## Worked example: electron affinity and ionisation energy of films that contain tantalum

We start with a table of 14 films that contain tantalum. Its columns show the electron affinity and ionisation energy, each calculated with VASP at the PBE level.

| crystal | crystal structure | film | electron affinity (eV) | ionisation energy (eV) |
|---|---|---|---|---|
| MgTa2O6(001) | P4_2/mnm | 13.9 Å | 4.7 | 7.473 |
| LaTaSi2O8(100) | I-4m2 | 10.4 Å | 4.0 | 6.925 |
| LiTaO3(0001) | R-3 | 9.7 Å | 2.3 | 6.734 |
| Ta2O5(100) | Cmmm | 5.8 Å | 3.8 | 6.066 |
| TaAgS3(110) | Cmcm | 13.2 Å | 5.5 | 5.553 |
| YTaPb2O6(010) | Amm2 | 6.2 Å | 2.2 | 5.491 |
| Ba2ScTaS6(11-20) | R-3 | 3.5 Å | 5.3 | 5.362 |
| K2TaAgS4(010) | Fddd | 6.8 Å | 2.6 | 4.963 |
| LaTaN2F2(110) | Cmc2_1 | 7.5 Å | 2.2 | 4.957 |
| TaAs(100) | I4_1md | 3.5 Å | 4.8 | 4.903 |
| Ta2AsP(010) | Imm2 | 3.4 Å | 4.7 | 4.804 |
| TaTeS(001) | F-43m | 10.6 Å | 4.7 | 4.700 |
| TaSiC2(11-20) | R3m | 6.4 Å | 4.1 | 4.239 |
| TaWCO(11-20) | P3m1 | 6.1 Å | 4.0 | 4.080 |

There is no clear link between the electron affinity and the ionisation energy among these crystals. The ionisation energy ranges from 4.080 eV for TaWCO(11-20) up to 7.473 eV for MgTa2O6(001).